### Calculated outward shift of the neighbours and maximum shift of a host atom for niobium vacancies

This table collects calculated outward shift of the neighbours and maximum shift of a host atom for 14 niobium vacancies, obtained with MACE-MPA-0 in MACE 0.3.16.

| crystal | crystal structure | defect | mean outward shift of neighbours (Å) | max. shift of a host atom (Å) |
|---|---|---|---|---|
| NbMn2Al | Heusler | Nb vacancy, cell of 31 atoms | −0.087 | 0.087 |
| NbPbO3 | cubic perovskite | Nb vacancy, cell of 39 atoms | 0.045 | 0.448 |
| TaNbN | P31m | Nb vacancy, cell of 26 atoms | −0.002 | 0.116 |
| TaNb2C3 | P2/m | Nb vacancy (site 3 of 3), cell of 23 atoms | 0.049 | 0.064 |
| LaYNb2O8 | C2 | Nb vacancy (site 1 of 2), cell of 23 atoms | 0.430 | 0.805 |
| Nb4Co4Sn3Pb | P-43m | Nb vacancy (site 1 of 2), cell of 23 atoms | 0.154 | 0.154 |
| NbV2N3 | P-6m2 | Nb vacancy, cell of 23 atoms | 0.038 | 0.084 |
| HfNbN2 | P-3m1 | Nb vacancy, cell of 31 atoms | 0.061 | 0.082 |
| NbO | Pm-3m | Nb vacancy, cell of 23 atoms | 0.024 | 0.097 |
| NbCo3 | Cu3Au type | Nb vacancy, cell of 31 atoms | −0.058 | 0.058 |
| NbAlCo2 | P4/mmm | Nb vacancy, cell of 31 atoms | −0.080 | 0.276 |
| TaNbC2 | R-3m | Nb vacancy, cell of 27 atoms | 0.060 | 0.079 |
| Nb4Sn3 | I4/mmm | Nb vacancy (10-fold site), cell of 34 atoms | −0.029 | 0.233 |
| KNbO3 | Amm2 | Nb vacancy, −1% biaxial strain in the (100) plane, cell of 29 atoms | −0.258 | 1.608 |

The outward shift of the neighbours of the Nb vacancy in LaYNb2O8, 0.430 Å, is the largest value in the table, and that of the Nb vacancy in KNbO3, −0.258 Å, is the smallest. The outward shift of the neighbours does not follow the maximum shift of a host atom in any clear way for these crystals.